The table lists the electron affinity and band gap of 10 films with (010) faces, calculated with AM05 in SIESTA. The crystal structures were relaxed beforehand with r2SCAN.

```
crystal         crystal structure              film  electron affinity (eV)  band gap (eV)
OsP2(010)                    Pnnm            11.8 Å                     4.7           0.54
ZnSiAsP(010)                   Cc            11.6 Å                     4.4           0.81
Pb3TeSe2(010)                C2/c            19.8 Å                     4.1           0.41
Al4GaSb5(010)                Imm2            10.9 Å                     4.0           0.60
Ge2Sb2Te5(010)                 Cm            12.0 Å                     3.9           0.50
Ta2O5(010)                   Pmmn             6.5 Å                     3.7           1.74
ZrTiO4(010)                P2_1/m             5.8 Å                     3.3           3.98
Si2Ge3Sn(010)                Imm2  12.1 Å, H-capped                     3.3           0.70
Y2Si2O7(010)               P2_1/c             5.4 Å                     2.0           3.88
LiBO2(010)                 P2_1/c             8.7 Å                     0.7           5.68
```

Of the crystals in the table, LiBO2(010) has the largest band gap (5.68 eV) and Pb3TeSe2(010) has the smallest band gap (0.41 eV). Crystals with a larger electron affinity tend to have a smaller band gap, though not without exception. Compare ZnSiAsP(010) with Ge2Sb2Te5(010): the electron affinity is larger for ZnSiAsP(010) (4.4 eV) than for Ge2Sb2Te5(010) (3.9 eV), while the band gap of ZnSiAsP(010) (0.81 eV) is larger than that of Ge2Sb2Te5(010) (0.50 eV). This is an exception to the tendency. The 4 crystals that contain oxygen have a mean band gap of 3.82 eV. For the others, the mean is 0.59 eV.